## Calculated outward shift of the neighbours, defect formation energy, maximum shift of a host atom and maximum gap near the Fermi level for nitrogen vacancies

The table lists 10 nitrogen vacancies. For each, it gives the outward shift of the neighbours, defect formation energy, maximum shift of a host atom and maximum gap near the Fermi level. All values were calculated with r2SCAN+rVV10 in the unnamed plane-wave code.

| crystal | crystal structure | defect | mean outward shift of neighbours (Å) | defect formation energy (eV) | max. shift of a host atom (Å) | max. gap near the Fermi level (eV) |
|---|---|---|---|---|---|---|
| BN | R3m | N vacancy, cell of 49 atoms | −0.115 | 8.17 | 0.115 | 2.67 |
| Si3N4 | P6_3/m | N vacancy (site 2 of 2), cell of 41 atoms | −0.083 | 6.38 | 0.084 | 2.63 |
| AlIn3N4 | P-43m | N vacancy, cell of 31 atoms | 0.001 | 2.43 | 0.327 | 1.71 |
| ScAl3Ga2N6 | Cm | N vacancy (site 3 of 6), cell of 35 atoms | −0.024 | 5.53 | 0.171 | 1.51 |
| Ge2SiN4 | R3m | N vacancy (site 3 of 4), cell of 27 atoms | 0.009 | 4.41 | 0.034 | 1.19 |
| Ga3In2N5 | R3m | N vacancy (site 5 of 5), cell of 29 atoms | 0.019 | 3.76 | 0.137 | 0.90 |
| YScInN3 | I4mm | N vacancy (next to 1 In, 4 Sc and 1 Y), cell of 29 atoms | 0.054 | 3.20 | 0.448 | 0.87 |
| Sc3Al3GaIn4BN12 | P3 | N vacancy (site 1 of 8), cell of 23 atoms | 0.497 | 4.34 | 0.497 | 0.76 |
| ScAlN2 | P4/mmm | N vacancy (next to 4 Al and 2 Sc), cell of 63 atoms | 0.076 | 4.09 | 0.141 | 0.73 |
| Y3Sc4InN8 | Pmmm | N vacancy (next to 4 Sc and 2 Y), cell of 31 atoms | 0.082 | 4.03 | 0.116 | 0.36 |

The top value of the maximum gap near the Fermi level belongs to the N vacancy in BN: 2.67 eV. The bottom value belongs to the N vacancy in Y3Sc4InN8: 0.36 eV. There is an inverse trend here. Where the maximum gap near the Fermi level is larger, the outward shift of the neighbours is mostly smaller. Not every pair fits. The N vacancy in AlIn3N4 has the larger maximum gap near the Fermi level, 1.71 eV compared with 1.51 eV for the N vacancy in ScAl3Ga2N6. Its outward shift of the neighbours, 0.001 Å, is larger than the −0.024 Å of the N vacancy in ScAl3Ga2N6. 5 of the crystals contain scandium. Their mean maximum gap near the Fermi level is 0.85 eV. For the others it is 1.82 eV. Two conventions apply. The defects are neutral. Atoms are exchanged with the pure elements.